## Crystals of space group P31m: band gaps

10 crystals of space group P31m listed. Their band gaps were calculated with PBE, run in Quantum ESPRESSO. Not computed: mean atomic mass. It is fixed by the formula.

```json
[
  {"crystal": "LuY2Bi3O9", "band gap (eV)": 2.24, "mean atomic mass (u)": 74.91},
  {"crystal": "ScAl2In3N6", "band gap (eV)": 1.23, "mean atomic mass (u)": 43.95},
  {"crystal": "CaZn5O6", "band gap (eV)": 1.22, "mean atomic mass (u)": 38.58},
  {"crystal": "Mg3Cd3Te2SeS3", "band gap (eV)": 1.02, "mean atomic mass (u)": 70.04},
  {"crystal": "Ca3Zn6BiAs3P2", "band gap (eV)": 0.32, "mean atomic mass (u)": 67.21},
  {"crystal": "B6Sb3AsP2", "band gap (eV)": 0.30, "mean atomic mass (u)": 47.25},
  {"crystal": "Zn5CuO6", "band gap (eV)": 0.00, "mean atomic mass (u)": 40.54},
  {"crystal": "Zr3HfNb2C3N3", "band gap (eV)": 0.00, "mean atomic mass (u)": 59.67},
  {"crystal": "PdReAs", "band gap (eV)": 0.00, "mean atomic mass (u)": 122.52},
  {"crystal": "Cd2BiAsTe6", "band gap (eV)": 0.00, "mean atomic mass (u)": 127.43}
]
```

Average band gap: 0.15 eV over the 4 crystals that contain arsenic, 0.95 eV over all others. Sorting by mean atomic mass says little about band gap here.